# Volume per atom and density across crystals of two elements

The table below lists the volume per atom and density of 14 crystals of two elements, calculated with LDA+SOC in VASP. The mean atomic mass is not a calculated result. It follows directly from the chemical formula.

| crystal | volume per atom (Å³) | mean atomic mass (u) | density (g/cm³) |
|---|---|---|---|
| SiS2 (P4_2/nmc) | 19.800 | 30.7 | 2.6 |
| CaSe (rock salt) | 24.428 | 59.5 | 4.0 |
| GaP (zinc blende) | 19.640 | 50.3 | 4.3 |
| SrSe (rock salt) | 28.861 | 83.3 | 4.8 |
| BaSe (rock salt) | 34.131 | 108.2 | 5.3 |
| CdSe (zinc blende) | 27.372 | 95.7 | 5.8 |
| ZnTe (zinc blende) | 27.144 | 96.5 | 5.9 |
| SnSe2 (CdI2 type) | 24.654 | 92.2 | 6.2 |
| PbSe (rock salt) | 27.529 | 143.1 | 8.6 |
| TiRu (CsCl type) | 13.823 | 74.5 | 8.9 |
| ScPd3 (Cu3Au type) | 14.911 | 91.1 | 10.1 |
| LaPd3 (Cu3Au type) | 17.413 | 114.5 | 10.9 |
| RhRu (WC type) | 13.158 | 102.0 | 12.9 |
| TaRu (CsCl type) | 15.236 | 141.0 | 15.4 |

Sorting the table by density shows the mean atomic mass mostly increasing along with it. The rule does not hold for every pair. Although TiRu has the higher density (8.9 g/cm³, compared with 5.3 g/cm³ for BaSe), its mean atomic mass of 74.5 u is lower than the 108.2 u of BaSe. The lower density of BaSe despite its heavier atoms comes from the room they occupy. Each atom takes up 34.131 Å³, compared with 13.823 Å³ in TiRu. RhRu and PbSe also go against the tendency: RhRu has the higher density (12.9 g/cm³ against 8.6 g/cm³), yet its mean atomic mass is lower than that of PbSe (102.0 u against 143.1 u). For PbSe the volume per atom is 27.529 Å³, while for RhRu it is 13.158 Å³. This difference is why PbSe is the less dense crystal, even though its atoms are heavier. For the other crystals the mean density is 6.2 g/cm³, whereas the 3 crystals that contain ruthenium average 12.4 g/cm³.